**Calculated effective hole mass, mean nearest-neighbour distance and effective electron mass for crystals of space group R-3m**

We calculated effective hole mass, mean nearest-neighbour distance and effective electron mass for 6 crystals of space group R-3m with PBEsol in GPAW 26.7.0, and the results are collected in the table below.

| crystal | hole mass (mₑ) | mean nearest-neighbour distance (Å) | electron mass (mₑ) |
|---|---|---|---|
| Na5CuSb2 | 0.43 | 2.91 | 0.5 |
| NaInSe2 | 0.57 | 2.82 | 0.3 |
| KInS2 | 0.67 | 2.77 | 0.2 |
| InCuCl4 | 3.05 | 2.24 | 0.6 |
| MgSnN2 | 1.00 | 2.22 | 0.2 |
| Zn2Al3InO8 | 1.75 | 1.95 | 0.3 |

In most cases a larger mean nearest-neighbour distance goes along with a smaller effective hole mass. InCuCl4 goes against this: its mean nearest-neighbour distance is larger than that of MgSnN2 (2.24 Å against 2.22 Å), yet its effective hole mass is larger (3.05 mₑ against 1.00 mₑ).